### Crystals that contain selenium: net spin moments per atom

The values of net spin moments per atom shown here for 15 crystals that contain selenium were obtained from calculations with LDA, run in VASP 6.6.1. The geometries of the crystals come from an earlier relaxation with PBEsol. The mean atomic mass in the table comes from the formula of each crystal rather than from the calculations.

| crystal | structure | mean atomic mass (u) | net moment per atom (μB) |
|---|---|---|---|
| MnHgSeS | R3m | 91.6 | 0.62 |
| FeGe2Te2Se | P1 | 89.2 | 0.52 |
| ZrHfVSe6 | P3m1 | 88.3 | 0.20 |
| Cr4InAuSe8 | F-43m | 82.3 | 0.85 |
| Fe2TeSe | Pmmn | 79.6 | 0.68 |
| FeCu2SnSe4 | I-42m | 77.2 | 0.00 |
| V3MoSe8 | C2/m | 73.4 | 0.22 |
| TiNbV2Se8 | Cmm2 | 72.9 | 0.02 |
| CoSe2 | Pa-3 | 72.3 | 0.00 |
| Mn2PdSe2S | P3m1 | 67.7 | 1.30 |
| FeSe | R-3m | 67.4 | 0.00 |
| MnSe | R-3m | 67.0 | 0.00 |
| MnZnSeS | R3m | 57.8 | 1.15 |
| Li4Fe3CoSe8 | R-3m | 55.4 | 0.19 |
| FeSeO4 | Cmcm | 33.1 | 0.35 |

The mean atomic mass and the net spin moment per atom vary largely independently of one another across the table. Separating the table into crystals that contain sulfur and those that do not gives mean net spin moments per atom of 1.02 μB for the 3 in the first group and 0.25 μB for the rest.